The table below lists the lattice parameter a and density of 14 crystals of the CsCl type, all calculated with PBE in VASP 6.6.1.

| crystal | a (Å) | density (g/cm³) |
|---|---|---|
| CsCr | 4.61 | 3.12 |
| KCr | 4.22 | 1.97 |
| KMn | 4.15 | 2.18 |
| SrCl | 3.89 | 3.48 |
| BaS | 3.87 | 4.87 |
| LaAg | 3.83 | 7.30 |
| CaPd | 3.54 | 5.49 |
| LiSc | 3.49 | 2.03 |
| OsTe | 3.33 | 14.22 |
| ZrS | 3.22 | 6.11 |
| OsBr | 3.21 | 13.46 |
| InH | 3.19 | 5.95 |
| HfB | 3.00 | 11.65 |
| GeN | 2.82 | 6.45 |

For lattice parameter a, the extremes are CsCr (4.61 Å), with the largest value, and GeN (2.82 Å), with the smallest value. A larger lattice parameter a mostly comes with a lower density in this table, though not in every case. Exceptions exist. For OsTe, the lattice parameter a is 3.33 Å and the density 14.22 g/cm³, for GeN they are 2.82 Å and 6.45 g/cm³, so the lattice parameter a of OsTe is larger while its density is higher. ZrS and OsBr have nearly the same lattice parameter a (3.22 Å and 3.21 Å), but their density differs clearly: 6.11 g/cm³ against 13.46 g/cm³.